## Iron vacancies compared by maximum shift of a host atom, maximum atomic spin moment and outward shift of the neighbours

Each row of the table is one of 11 iron vacancies, and the columns give the maximum shift of a host atom, maximum atomic spin moment and outward shift of the neighbours. These values were obtained by calculation with PBE in VASP.

| crystal | crystal structure | defect | max. shift of a host atom (Å) | max. spin moment of an atom (μB) | mean outward shift of neighbours (Å) |
|---|---|---|---|---|---|
| Sr2FeH6 | Fm-3m | Fe vacancy, cell of 35 atoms | 0.42 | 0.736 | 0.4 |
| ZrFe2 | cubic Laves | Fe vacancy, cell of 23 atoms | 0.02 | 1.873 | 0.0 |
| Fe | bcc | Fe vacancy, cell of 31 atoms | 0.07 | 2.381 | −0.1 |
| Al3FeCo4 | Im-3m | Fe vacancy, cell of 31 atoms | 0.03 | 2.654 | 0.0 |
| Fe2As | P4/nmm | Fe vacancy (9-fold site), cell of 23 atoms | 0.10 | 2.654 | 0.0 |
| FeCoNi | P3m1 | Fe vacancy, +1.5% biaxial strain in the (0001) plane, cell of 26 atoms | 0.06 | 2.655 | 0.0 |
| FeCo4 | I4/mmm | Fe vacancy, cell of 24 atoms | 0.15 | 2.670 | −0.1 |
| FeCo | CsCl type | Fe vacancy, cell of 31 atoms | 0.03 | 2.793 | 0.0 |
| Fe6NiPt | P4/mmm | Fe vacancy (next to 10 Fe and 4 Pt), cell of 31 atoms | 0.05 | 2.856 | 0.0 |
| FePd | P4/mmm | Fe vacancy, +1.2% biaxial strain in the (001) plane, cell of 31 atoms | 0.04 | 3.075 | 0.0 |
| Cr2FeO4 | spinel | Fe vacancy, cell of 27 atoms | 0.10 | 3.630 | 0.1 |

For maximum shift of a host atom, the table runs from 0.02 Å for the Fe vacancy in ZrFe2 up to 0.42 Å for the Fe vacancy in Sr2FeH6. Plotting outward shift of the neighbours against maximum shift of a host atom for these crystals would give no clear trend.